The table lists the maximum atomic spin moments of 14 crystals that contain selenium, calculated with optB86b-vdW in VASP. The structures had been relaxed beforehand with a different method, PBE+D3(BJ). The mean atomic mass follows directly from the formula and is not a calculated value.

| crystal | mean atomic mass (u) | max. spin moment of an atom (μB) |
|---|---|---|
| VSeS (P-6m2) | 53.99 | 0.7 |
| V2Se3S (P3m1) | 61.81 | 0.8 |
| VAlSe4 (P2/m) | 65.63 | 0.3 |
| VMoSe3S (P3m1) | 69.31 | 0.8 |
| VSe2 (CdI2 type) | 69.63 | 0.3 |
| VSnSe4 (P2/m) | 80.92 | 0.9 |
| VSbSe4 (P6_3/mmc) | 81.43 | 1.1 |
| VSbSe4 (P2/m) | 81.43 | 0.7 |
| VRe3Se3S5 (P3m1) | 83.90 | 0.0 |
| V2Pt2Se7S (P3m1) | 89.74 | 1.4 |
| HfVSe4 (C2/m) | 90.89 | 1.2 |
| VWSe4 (P-6m2) | 91.78 | 0.8 |
| VPt3Se8 (P-3m1) | 105.66 | 1.6 |
| ReW3Se8 (P-6m2) | 114.12 | 0.0 |

Across this table, mean atomic mass and maximum atomic spin moment vary without a clear connection.